**Electron affinity, minimum direct gap and ionisation energy for a set of films with (10-10) faces**

Listed here are the electron affinity, minimum direct gap and ionisation energy of 7 films with (10-10) faces. All values were obtained from TPSS calculations run in VASP. Prior to these calculations, the geometries were relaxed using another method, PBE.

```json
[
  {"crystal": "LiI(10-10)", "crystal structure": "wurtzite", "film": "11.9 Å", "electron affinity (eV)": 1.937, "minimum direct gap (eV)": 4.71, "ionisation energy (eV)": 6.650},
  {"crystal": "MgO(10-10)", "crystal structure": "wurtzite", "film": "11.5 Å", "electron affinity (eV)": 2.426, "minimum direct gap (eV)": 3.10, "ionisation energy (eV)": 5.372},
  {"crystal": "CsCdBr3(10-10)", "crystal structure": "P6_3/mmc", "film": "20.5 Å", "electron affinity (eV)": 2.642, "minimum direct gap (eV)": 3.28, "ionisation energy (eV)": 5.923},
  {"crystal": "AlN(10-10)", "crystal structure": "wurtzite", "film": "13.5 Å", "electron affinity (eV)": 2.818, "minimum direct gap (eV)": 2.90, "ionisation energy (eV)": 5.613},
  {"crystal": "HfSiO4(10-10)", "crystal structure": "P6_3mc", "film": "5.1 Å", "electron affinity (eV)": 2.892, "minimum direct gap (eV)": 4.74, "ionisation energy (eV)": 7.636},
  {"crystal": "InAs(10-10)", "crystal structure": "wurtzite", "film": "15.1 Å", "electron affinity (eV)": 4.428, "minimum direct gap (eV)": 0.44, "ionisation energy (eV)": 4.867},
  {"crystal": "CdS(10-10)", "crystal structure": "P6_3mc", "film": "10.9 Å", "electron affinity (eV)": 4.442, "minimum direct gap (eV)": 1.32, "ionisation energy (eV)": 5.765}
]
```

On the whole, ionisation energy increases along with minimum direct gap: where the minimum direct gap is larger, the ionisation energy is usually higher too. An exception is found for MgO(10-10) and CdS(10-10): MgO(10-10) has the larger minimum direct gap of the two (3.10 eV against 1.32 eV), yet its ionisation energy is lower (5.372 eV against 5.765 eV). Of all entries, HfSiO4(10-10) has the highest ionisation energy, at 7.636 eV, while InAs(10-10) has the lowest ionisation energy, at 4.867 eV.